So far, 6 sheets that contain tin have been calculated with GLLB-SC in GPAW, and their effective hole mass and effective electron mass are listed in the table. These results rest on structures relaxed earlier with LDA.

| crystal | hole mass (mₑ) | electron mass (mₑ) |
|---|---|---|
| PtSnS4 | 0.51 | 0.54 |
| PtSnSe4 | 0.46 | 0.48 |
| Ba2GeSnTe4 | 0.33 | 0.31 |
| Ba2GeSnS4 | 0.29 | 0.35 |
| Ba2GeSnSe4 | 0.26 | 0.30 |
| SnSe | 0.09 | 0.10 |

Ranked by effective hole mass, PtSnS4 stands at the top with 0.51 mₑ and SnSe at the bottom with 0.09 mₑ. Looking across the table, effective electron mass and effective hole mass tend to rise together, although the trend is not strict. Against this trend, Ba2GeSnS4 has a larger effective electron mass than Ba2GeSnTe4 (0.35 mₑ and 0.31 mₑ), but its effective hole mass of 0.29 mₑ is smaller than the 0.33 mₑ of Ba2GeSnTe4.